# Computed mean nearest-neighbour distance and band gap for crystals that contain indium

What we had here were 6 crystals that contain indium, and for each of them we calculated the mean nearest-neighbour distance and band gap with optB88-vdW, using CP2K.

| crystal | mean nearest-neighbour distance (Å) | band gap (eV) |
|---|---|---|
| Ca2In (Pnma) | 3.267 | 0.000 |
| AlGaIn2Sb4 (Pm) | 2.746 | 0.000 |
| AlGaIn2As4 (Pm) | 2.542 | 0.000 |
| AlGaIn2P4 (Pm) | 2.434 | 0.919 |
| InF3 (R-3c) | 2.113 | 3.895 |
| AlGaIn2N4 (Pm) | 1.994 | 0.745 |

As a tendency rather than a strict rule, the crystals with the larger mean nearest-neighbour distances had the smaller band gaps. One exception was AlGaIn2P4 against AlGaIn2N4. AlGaIn2P4 had the larger mean nearest-neighbour distance (2.434 Å against 1.994 Å), yet its band gap was larger, 0.919 eV against 0.745 eV.

Calculations of this sort did not show which of these crystals can be made, and some of them have only ever existed on paper.